# Calculated elastic constant C12, Debye temperature and elastic constant C33 of crystals of space group R3m

The following table contains calculated elastic constant C12, Debye temperature and elastic constant C33 for 8 crystals of space group R3m. The calculations were done with PET-MAD-S 1.6 in UPET 0.3.1.

```
crystal,C12 (GPa),elastic Debye temperature (K),C33 (GPa)
Ti4TaC2N3,145.6,719,432.1
Ti4VC2N3,142.6,849,427.9
ZrTiCS,77.7,614,312.8
Al5As4P,42.6,405,142.2
Al7Sb6As,34.2,283,104.7
Cd2Hg5Se7,38.0,147,73.1
MgHgTeSe,33.1,169,68.4
AuSbTe2,32.4,166,61.2
```

The lowest Debye temperature in this set is that of Cd2Hg5Se7 (147 K), and the highest is that of Ti4VC2N3 (849 K). The elastic constant C33 and the Debye temperature mostly rise together in this table: a higher elastic constant C33 usually goes with a higher Debye temperature. The tendency does not hold for Ti4TaC2N3 and Ti4VC2N3. The elastic constant C33 of Ti4TaC2N3 is higher (432.1 GPa, against 427.9 GPa for Ti4VC2N3). Its Debye temperature is lower (719 K, against 849 K). The mean Debye temperature is 727 K among the 3 crystals that contain titanium and 234 K among the others.